Listed below are 9 crystals that contain hafnium together with their band gaps, as calculated with WC in SIESTA. Before these calculations, all structures were relaxed with PBE+D3(BJ). Unlike the other columns, the mean atomic mass is not calculated but read off from the formula. As a rule, the band gaps from WC fall below those found in measurements.

| crystal | band gap (eV) | mean atomic mass (u) |
|---|---|---|
| HfSe2 (CdI2 type) | 0.25 | 112.1 |
| Hf3PtS8 (P2/m) | 0.80 | 82.3 |
| HfTi4Se10 (P-3m1) | 0.00 | 77.3 |
| Hf3SnS8 (P2/m) | 0.30 | 75.9 |
| HfVSe2S2 (P-3m1) | 0.00 | 75.2 |
| ZrHf3S8 (P2/m) | 0.68 | 73.6 |
| HfSnS4 (P3m1) | 0.94 | 70.9 |
| Hf3TiS8 (P2/m) | 0.31 | 70.0 |
| HfVS4 (P-6m2) | 0.00 | 59.6 |

The 3 crystals that contain selenium have a mean band gap of 0.08 eV, the others one of 0.51 eV. Knowing the band gap of a crystal here tells us little about its mean atomic mass, since the two do not appear to be related in any clear way.